**A table of maximum gap near the Fermi level and outward shift of the neighbours for point defects in crystals that contain sulfur**

For 12 point defects in crystals that contain sulfur, the maximum gap near the Fermi level and outward shift of the neighbours given below were calculated with r2SCAN in the unnamed plane-wave code.

| crystal | crystal structure | defect | max. gap near the Fermi level (eV) | mean outward shift of neighbours (Å) |
|---|---|---|---|---|
| Zn2Cd2SeS3 | R3m | S-on-Se antisite, cell of 32 atoms | 1.7 | −0.1 |
| TiS3 | – | S vacancy (4-fold site), sheet, cell of 31 atoms | 0.7 | 0.1 |
| Zn7Te4S3 | Imm2 | S vacancy (site 1 of 2), cell of 27 atoms | 1.1 | −0.1 |
| W4S3O5 | – | S vacancy (site 1 of 2), sheet, cell of 35 atoms | 0.9 | 0.0 |
| SrSnS3 | Pnma | Sn vacancy, cell of 39 atoms | 0.7 | 0.2 |
| SiS | – | S-on-Si antisite, sheet, cell of 48 atoms | 0.5 | 0.3 |
| Pb3SeS2 | C2/m | Se-on-S antisite (site 3 of 3), cell of 36 atoms | 0.7 | 0.1 |
| MgHgS2 | P-4m2 | S vacancy, cell of 31 atoms | 1.9 | −0.2 |
| WSeS | – | W vacancy, sheet, cell of 35 atoms | 0.6 | 0.1 |
| Zn2Cd5Se6S | R3m | Cd vacancy (site 5 of 5), cell of 41 atoms | 1.0 | −0.2 |
| Zn5Be2Se3S4 | R3m | Zn vacancy (site 4 of 5), cell of 55 atoms | 2.5 | −0.1 |
| GaInS2 | – | S vacancy (next to 3 In), sheet, cell of 35 atoms | 1.5 | −0.2 |

The smallest maximum gap near the Fermi level, 0.5 eV, belongs to the S-on-Si antisite in SiS, and the largest, 2.5 eV, to the Zn vacancy in Zn5Be2Se3S4. Crystals with a larger outward shift of the neighbours tend to have a smaller maximum gap near the Fermi level.

One departure from this trend concerns the S-on-Se antisite in Zn2Cd2SeS3 and the Cd vacancy in Zn2Cd5Se6S. Although the outward shift of the neighbours of the S-on-Se antisite in Zn2Cd2SeS3 is larger (−0.1 Å versus −0.2 Å), its maximum gap near the Fermi level is larger (1.7 eV versus 1.0 eV). Comparing the Zn vacancy in Zn5Be2Se3S4 with the S vacancy in GaInS2 gives a further deviation, since the Zn vacancy in Zn5Be2Se3S4 combines the larger outward shift of the neighbours (−0.1 Å, against −0.2 Å for the S vacancy in GaInS2) with the larger maximum gap near the Fermi level (2.5 eV, against 1.5 eV).